# Table of maximum zone-centre phonon frequency without LO shift, minimum optical phonon frequency, mean nearest-neighbour distance and formation energy for crystals of space group P3m1

This entry holds the maximum zone-centre phonon frequency without LO shift, minimum optical phonon frequency, mean nearest-neighbour distance and formation energy of 10 crystals of space group P3m1, as calculated with SevenNet-l3i5 in SevenNet 0.13.0.

```
crystal     max. phonon at Γ, no LO shift (cm⁻¹)  min. optical phonon at Γ (cm⁻¹)  mean nearest-neighbour distance (Å)  formation energy (eV/atom)
ZnCdTeSe                                  175.12                               38                               2.6402                       -0.50
Zn4TeSe3                                  207.02                               32                               2.5105                       -0.63
Cu9AuSn2                                  267.03                               16                               2.5980                        0.22
ZnCuS2                                    299.28                               64                               2.2971                       -0.44
Ce2LuScO6                                 487.73                               55                               2.2273                       -3.35
ZnCd2CuO4                                 516.87                               33                               2.0484                       -0.91
K2Ge2CS                                   528.18                               49                               2.5358                        0.04
Hf3Ti2W3C4                                589.55                              -54                               2.3142                       -0.22
Zr3WMo2N6                                 624.61                               56                               2.2269                       -0.81
TiAl2W3C2                                 633.78                               41                               2.2829                       -0.26
```

On the whole, the formation energy rises with the mean nearest-neighbour distance: where the mean nearest-neighbour distance is larger, the formation energy is mostly higher too. The tendency does not hold for ZnCdTeSe and Hf3Ti2W3C4. Although ZnCdTeSe has the larger mean nearest-neighbour distance, 2.6402 Å compared with 2.3142 Å, its formation energy of -0.50 eV/atom is lower than the -0.22 eV/atom of Hf3Ti2W3C4. The same kind of departure appears for Zn4TeSe3 and TiAl2W3C2. Here Zn4TeSe3 reaches a larger mean nearest-neighbour distance, 2.5105 Å as opposed to 2.2829 Å, and still its formation energy is lower, at -0.63 eV/atom compared with -0.26 eV/atom for TiAl2W3C2. Of all entries, Cu9AuSn2 shows the highest formation energy (0.22 eV/atom) and Ce2LuScO6 the lowest (-3.35 eV/atom). With mean nearest-neighbour distances of 2.2273 Å and 2.2269 Å, Ce2LuScO6 and Zr3WMo2N6 are close in mean nearest-neighbour distance, yet the formation energy is -3.35 eV/atom for Ce2LuScO6 and -0.81 eV/atom for Zr3WMo2N6. When the table shows a phonon frequency below zero, it should be read as imaginary. That points to a structure that is not stable as it stands in this form.